## Maximum gap near the Fermi level and distance to the site's neighbours of point defects in crystals that contain zinc

Calculated maximum gap near the Fermi level and distance to the site's neighbours for 8 point defects in crystals that contain zinc. Method r2SCAN+rVV10, program unnamed.

```
crystal     crystal structure                      defect  max. gap near the Fermi level (eV)  mean distance to neighbours (Å)
Mg3Zn2CdO6               P31m  Li-doped, cell of 36 atoms                               2.153                             1.95
Zn3CdO4                    Cm  In-doped, cell of 32 atoms                               0.567                             2.08
ZnGa2O4                spinel  Ge-doped, cell of 28 atoms                               1.478                             2.09
Zn2GaAgSe4              I-42m  Sn-doped, cell of 32 atoms                               0.883                             2.68
ZnSnO3                    R-3  Ta-doped, cell of 40 atoms                               2.262                             2.01
ZnGeO3                    R-3  Sb-doped, cell of 40 atoms                               2.671                             2.06
InGaZnO4                  R3m  Mn-doped, cell of 49 atoms                               1.096                             2.07
ZnHgS2                   P3m1  Cl-doped, cell of 36 atoms                               0.510                             2.77
```

In most rows a larger distance to the site's neighbours goes with a smaller maximum gap near the Fermi level. Sb-doped ZnGeO3 and Li-doped Mg3Zn2CdO6 go against the trend. Distance to the site's neighbours: 2.06 Å and 1.95 Å. Maximum gap near the Fermi level: 2.671 eV and 2.153 eV, so the maximum gap near the Fermi level of Sb-doped ZnGeO3 is larger.